Electron affinity, minimum direct gap and ionisation energy across a set of sheets that contain germanium

Below, electron affinity, minimum direct gap and ionisation energy for 7 sheets that contain germanium. All of it was calculated in GPAW at the MS2 level. The crystal structures were relaxed beforehand with rev-vdW-DF2, a different method from the one used here.

```json
[
  {"crystal": "Ge2TeSe", "form": "single layer", "electron affinity (eV)": 3.725, "minimum direct gap (eV)": 0.741, "ionisation energy (eV)": 4.35},
  {"crystal": "GeSnTe2", "form": "single layer", "electron affinity (eV)": 3.807, "minimum direct gap (eV)": 0.729, "ionisation energy (eV)": 4.53},
  {"crystal": "Ge2SeS", "form": "2 layers", "electron affinity (eV)": 3.468, "minimum direct gap (eV)": 1.339, "ionisation energy (eV)": 4.78},
  {"crystal": "GeSnSe2", "form": "single layer", "electron affinity (eV)": 3.980, "minimum direct gap (eV)": 1.196, "ionisation energy (eV)": 4.82},
  {"crystal": "GeSnS2", "form": "single layer", "electron affinity (eV)": 3.880, "minimum direct gap (eV)": 1.487, "ionisation energy (eV)": 4.87},
  {"crystal": "Al2Ge2S5", "form": "single layer", "electron affinity (eV)": 5.350, "minimum direct gap (eV)": 1.242, "ionisation energy (eV)": 5.51},
  {"crystal": "GeSnO2", "form": "single layer", "electron affinity (eV)": 4.064, "minimum direct gap (eV)": 2.106, "ionisation energy (eV)": 5.84}
]
```

The largest electron affinity belongs to Al2Ge2S5, at 5.350 eV, and the smallest electron affinity to Ge2SeS, at 3.468 eV. As the electron affinity goes up, the ionisation energy mostly goes up with it. Take Ge2TeSe and Ge2SeS: the electron affinity is larger for Ge2TeSe (3.725 eV against 3.468 eV), but the ionisation energy is lower (4.35 eV against 4.78 eV). For the 3 crystals that contain selenium, the mean electron affinity comes to 3.724 eV. The others average 4.275 eV.